For 9 crystals of two elements, we calculated the c-axis phonon-limited resistivity at 300 K, density and product of resistivity and mean free path with PBEsol in the unnamed code, and the results are collected below.

\begin{tabular}{lrrrr}
\hline
crystal & structure & c-axis phonon-limited resistivity at 300 K (μΩ cm) & density (g/cm³) & resistivity × mean free path (×10⁻¹⁶ Ω m²) \\
\hline
Nb2W & P-3m1 & 9.28 & 12.21 & 5.88 \\
NbB2 & I4\_1/amd & 8.86 & 6.98 & 6.23 \\
CuPd3 & I4/mmm & 22.61 & 11.48 & 7.40 \\
Al3Ag & P4/mmm & 6.25 & 4.82 & 7.49 \\
AgAu3 & P-3m1 & 3.60 & 17.16 & 8.91 \\
ZrH & P4\_2/mmc & 17.07 & 6.03 & 12.26 \\
ScSe & NiAs type & 27.55 & 5.18 & 14.72 \\
Al5Mo & R32 & 18.12 & 4.21 & 19.53 \\
BaSi2 & R-3m & 88.05 & 4.05 & 25.13 \\
\hline
\end{tabular}

A larger product of resistivity and mean free path tends to go with a lower density, although not in every case. Comparing AgAu3 and NbB2 shows an exception. The product of resistivity and mean free path is larger for AgAu3 (8.91 ×10⁻¹⁶ Ω m²) than for NbB2 (6.23 ×10⁻¹⁶ Ω m²). The density, however, is higher for AgAu3 (17.16 g/cm³) than for NbB2 (6.98 g/cm³). CuPd3 and Al3Ag have almost the same product of resistivity and mean free path (7.40 ×10⁻¹⁶ Ω m² and 7.49 ×10⁻¹⁶ Ω m²), but their density differs clearly: 11.48 g/cm³ against 4.82 g/cm³.